# Table of elastic constant C44, density and Debye temperature for crystals that contain oxygen

The table contains 12 crystals that contain oxygen. For each crystal it shows the elastic constant C44, density and Debye temperature, calculated with r2SCAN in the unnamed plane-wave code.

\begin{tabular}{lrrrr}
\hline
crystal & structure & C44 (GPa) & density (g/cm³) & elastic Debye temperature (K) \\
\hline
CaSiO3 & cubic perovskite & 228.6 & 4.24 & 1001.2 \\
Li2TaNbO6 & R-3 & 120.9 & 6.02 & 631.0 \\
Na2TaNbO6 & P4/mmm & 82.7 & 5.62 & 654.2 \\
MgGaInO4 & R3m & 75.1 & 5.58 & 510.6 \\
GaInO3 & R-3 & 73.9 & 6.94 & 510.0 \\
Ba2LiReO6 & Fm-3m & 69.2 & 6.99 & 369.1 \\
SrCeO3 & P3m1 & 58.9 & 5.97 & 318.4 \\
SrMnSeO6 & P312 & 47.7 & 4.68 & 507.9 \\
Ba2AgSbO6 & I4/m & 26.2 & 6.83 & 343.9 \\
CsScMo2O8 & P-3m1 & 16.8 & 3.47 & 287.3 \\
ZnCdO2 & R3m & 15.9 & 6.27 & 272.8 \\
CuO & P4\_2/mmc & 9.7 & 6.15 & 304.0 \\
\hline
\end{tabular}

Crystals with a higher Debye temperature mostly have a higher elastic constant C44 as well. This is a tendency, not a strict rule. The tendency does not hold for Na2TaNbO6 and Li2TaNbO6. For Na2TaNbO6, the Debye temperature is 654.2 K and the elastic constant C44 is 82.7 GPa. For Li2TaNbO6, they are 631.0 K and 120.9 GPa. So Na2TaNbO6 has the higher Debye temperature but the lower elastic constant C44. Of all crystals in the table, CaSiO3 has the highest elastic constant C44 and CuO the lowest.